## Overview of band gap and formation energy for crystals of four elements

Below are 8 crystals of four elements with their band gap and formation energy, as calculated in GPAW 26.7.0 with PBE.

\begin{tabular}{lrr}
\hline
crystal & band gap (eV) & formation energy (eV/atom) \\
\hline
Ga3In3TeSe5 (Pm) & 0.0 & -0.372 \\
NbV2B2C (P-3m1) & 0.0 & -0.450 \\
Ta4Co2WMo (P4/nmm) & 0.0 & -0.109 \\
Zn3AlPt3Sn (Amm2) & 0.0 & -0.395 \\
GaAgSeS (I2\_12\_12\_1) & 0.5 & -0.482 \\
AlGa3AsP3 (Amm2) & 1.3 & -0.443 \\
Na4VAlO6 (F222) & 1.6 & -2.057 \\
MgZn2GeO4 (Cm) & 1.8 & -1.562 \\
\hline
\end{tabular}

On the whole, the formation energy and the band gap move in opposite directions: a higher formation energy tends to come with a smaller band gap. AlGa3AsP3 and NbV2B2C go the other way. Although the formation energy of AlGa3AsP3 (-0.443 eV/atom) is higher than that of NbV2B2C (-0.450 eV/atom), the band gap of AlGa3AsP3 (1.3 eV) is larger than that of NbV2B2C (0.0 eV). With a formation energy of -0.450 eV/atom for NbV2B2C and -0.443 eV/atom for AlGa3AsP3, the two are almost equal there, yet the band gap is 0.0 eV against 1.3 eV.